Calculated values: Fermi velocity and density of states near the Fermi level of crystals of space group R-3m

The following 10 crystals of space group R-3m are shown with Fermi velocity and density of states near the Fermi level. The calculations used LDA and were run in FLEUR MaX-R8.1. All calculations start from structures relaxed with PBE.

```
crystal	mean Fermi velocity (×10⁵ m/s)	DOS within 0.2 eV of the Fermi level (states/eV per atom)
CoPtO2	5.612	0.198
ZnAl	13.874	0.343
Hg2PBr	6.082	0.347
GaCd3	9.232	0.364
Hg2TeS	5.840	0.545
ZrCuN2	2.770	0.930
TiAl	2.815	1.123
CoRh	3.371	1.678
PdPt	3.304	1.961
NaDyS2	0.178	3.653
```

Of these crystals, NaDyS2 has the highest density of states near the Fermi level, at 3.653 states/eV per atom. CoPtO2 has the lowest density of states near the Fermi level, at 0.198 states/eV per atom. In general, the higher the density of states near the Fermi level, the lower the Fermi velocity. Compare GaCd3 and CoPtO2. The density of states near the Fermi level is higher for GaCd3 (0.364 states/eV per atom) than for CoPtO2 (0.198 states/eV per atom). The Fermi velocity is higher for GaCd3 (9.232 ×10⁵ m/s) than for CoPtO2 (5.612 ×10⁵ m/s). ZnAl and Hg2PBr nearly match in density of states near the Fermi level, at 0.343 states/eV per atom and 0.347 states/eV per atom. They differ clearly in Fermi velocity, at 13.874 ×10⁵ m/s and 6.082 ×10⁵ m/s.